Listed below are the elastic constant C11 and elastic constant C12 of 20 crystals of three elements. The values were calculated with MACE at the MACE-MPA-0 level. Mean atomic masses were obtained from the formulae rather than from the calculations.

```
crystal,structure,mean atomic mass (u),C11 (GPa),C12 (GPa)
YPtSn2,P4/mmm,130.35,111.34,81.7
TaNbTe8,P422,129.47,88.12,30.7
TbSnAs,P-6m2,117.52,75.76,127.4
CsPt2S3,R-3m,103.21,76.61,23.7
TaCo2Ru,P4/mmm,99.97,374.79,234.7
SiPb6O8,F-43m,93.29,48.46,24.5
Y2Te2S,P-6m2,93.01,72.39,47.4
Ta5W5N12,P321,90.55,400.15,200.8
Y2Te2O,P-6m2,89.80,60.97,59.6
In3SbP2,P3m1,88.03,86.29,39.7
InMo4Se8,F-43m,86.95,110.94,56.4
InAg3O2,R-3m,78.40,30.43,27.2
HfNbC2,P-3m1,73.85,373.36,149.3
Al3GaSe6,R3,62.45,111.40,56.6
Ba2TiO4,I4/mmm,55.22,179.53,68.0
MgNi2Ge,Heusler,53.58,142.49,112.8
Zr3MoN4,P-6m2,53.21,414.27,145.6
CaMg4Ta,P-6m2,53.04,75.32,26.9
Sc2AlCo,P4/mmm,43.96,145.29,60.3
Al3WN4,P-6m2,40.10,515.60,165.6
```

The highest elastic constant C11 is found for Al3WN4 (515.60 GPa), the lowest for InAg3O2 (30.43 GPa). A broad positive correlation between elastic constant C12 and elastic constant C11 is observed, with a higher elastic constant C12 mostly going together with a higher elastic constant C11. An exception is provided by TbSnAs and Al3GaSe6: TbSnAs has the higher elastic constant C12 (127.4 GPa against 56.6 GPa), yet its elastic constant C11 is lower (75.76 GPa against 111.40 GPa).